**Films that contain magnesium: electron affinity, ionisation energy and band gap**

We ran r2SCAN calculations in VASP 6.6.1 for 9 films that contain magnesium and report their electron affinity, ionisation energy and band gap in the following table. We did not relax the structures with the same method: that step was done with PBEsol.

```
crystal          crystal structure                    film  electron affinity (eV)  ionisation energy (eV)  band gap (eV)
MgS(001)                 rock salt                  10.4 Å                    2.24                   5.820            3.6
MgSe(11-20)               wurtzite                   8.4 Å                    3.14                   6.675            3.5
MgZnSeS(11-20)                 R3m                   8.0 Å                    3.26                   6.292            3.0
MgCdSe2(110)                 I-42d                  17.0 Å                    3.97                   6.337            2.4
Mg2CdO3(100)                  C2/m                  19.8 Å                    2.54                   4.824            2.3
Mg3P2(11-20)                 P-3m1                   8.3 Å                    3.11                   4.505            1.4
CaMg2Bi2(0001)               P-3m1                   7.6 Å                    2.76                   4.013            1.3
KMgBi(100)                       –   7 Å, K at the surface                    3.01                   3.726            0.7
KMg3In2Bi3(100)                  –  7 Å, In at the surface                    4.31                   4.641            0.3
```

The highest ionisation energy belongs to MgSe(11-20), at 6.675 eV. The lowest belongs to KMgBi(100), at 3.726 eV. The ionisation energy and the band gap broadly follow each other in this table: where one is higher, the other is mostly larger. An example that does not fit is MgCdSe2(110), whose ionisation energy (6.337 eV) is higher than that of MgS(001) (5.820 eV), although its band gap (2.4 eV) is smaller than that of MgS(001) (3.6 eV). The mean ionisation energy is 6.435 eV among the 3 crystals that contain selenium and 4.588 eV among all others.